# Data set: crystals of space group P-4m2 and their basal-plane lattice thermal conductivity at 300 K, volume per atom and density

The table lists 7 crystals of space group P-4m2 together with their basal-plane lattice thermal conductivity at 300 K, volume per atom and density. All values were calculated with r2SCAN in VASP.

| crystal | basal-plane lattice thermal conductivity at 300 K (W/(m K)) | volume per atom (Å³) | density (g/cm³) |
|---|---|---|---|
| MgCd3O4 | 15.2 | 15.192 | 5.814 |
| Cd2TeSe | 4.9 | 31.985 | 5.599 |
| In2SbAs | 14.5 | 31.804 | 5.565 |
| MgCdSe2 | 8.7 | 27.492 | 4.449 |
| Al5GaSb6 | 44.9 | 29.444 | 4.395 |
| Al5GaAs6 | 56.2 | 22.847 | 3.962 |
| Al5GaP6 | 60.8 | 20.446 | 2.643 |

- Look at the column for the basal-plane lattice thermal conductivity at 300 K. Its largest entry, 60.8 W/(m K), is that of Al5GaP6. Its smallest entry, 4.9 W/(m K), is that of Cd2TeSe.
- Compare any two crystals in the table. In most cases, the one with the higher density has the lower basal-plane lattice thermal conductivity at 300 K.
- An exception to the trend: MgCd3O4 has a higher density than MgCdSe2 (5.814 g/cm³ against 4.449 g/cm³), but a higher basal-plane lattice thermal conductivity at 300 K (15.2 W/(m K) against 8.7 W/(m K)).
- Take MgCdSe2 (density 4.449 g/cm³) and Al5GaSb6 (density 4.395 g/cm³). These values are close. The basal-plane lattice thermal conductivities at 300 K, 8.7 W/(m K) and 44.9 W/(m K), are not.